Table: maximum zone-centre phonon frequency without LO shift, mean nearest-neighbour distance, density and minimum optical phonon frequency of crystals that contain sulfur

For 10 crystals that contain sulfur, the table lists maximum zone-centre phonon frequency without LO shift, mean nearest-neighbour distance, density and minimum optical phonon frequency. These are calculated values, obtained with PET-MAD-S 1.6 in UPET.

| crystal | structure | max. phonon at Γ, no LO shift (cm⁻¹) | mean nearest-neighbour distance (Å) | density (g/cm³) | min. optical phonon at Γ (cm⁻¹) |
|---|---|---|---|---|---|
| Sn5PbS6 | C2/m | 221.07 | 2.86 | 5.5 | -111.85 |
| NaLuS2 | R-3m | 289.80 | 2.74 | 5.1 | 125.10 |
| Zn4TeSeS2 | P3m1 | 333.63 | 2.39 | 4.9 | 26.66 |
| MgZnS2 | P3m1 | 362.15 | 2.37 | 3.0 | 79.00 |
| Mg3CdS4 | P3m1 | 394.40 | 2.46 | 2.8 | 44.51 |
| Cu2S | Pn-3m | 425.92 | 2.13 | 4.4 | -45.13 |
| W5S8 | C2/m | 431.42 | 2.39 | 8.7 | -80.44 |
| WMo2S9 | P-3m1 | 472.78 | 2.32 | 3.6 | 10.16 |
| W2MoS9 | P-3m1 | 484.12 | 2.32 | 4.1 | -44.82 |
| HgS2 | Pa-3 | 491.41 | 2.29 | 6.5 | 14.38 |

Broadly, the larger the mean nearest-neighbour distance, the lower the maximum zone-centre phonon frequency without LO shift, though the rule is not strict. The trend breaks down for W2MoS9 and Cu2S. Although W2MoS9 has the larger mean nearest-neighbour distance of the two (2.32 Å and 2.13 Å), its maximum zone-centre phonon frequency without LO shift is higher than that of Cu2S (484.12 cm⁻¹ and 425.92 cm⁻¹). The mean maximum zone-centre phonon frequency without LO shift is 462.77 cm⁻¹ for the 3 crystals that contain tungsten and 359.77 cm⁻¹ for all the others. The maximum zone-centre phonon frequency without LO shift ranges from 221.07 cm⁻¹ for Sn5PbS6 up to 491.41 cm⁻¹ for HgS2. Where the table lists a phonon frequency below zero, the mode is in fact imaginary, so the structure would not be stable in this form.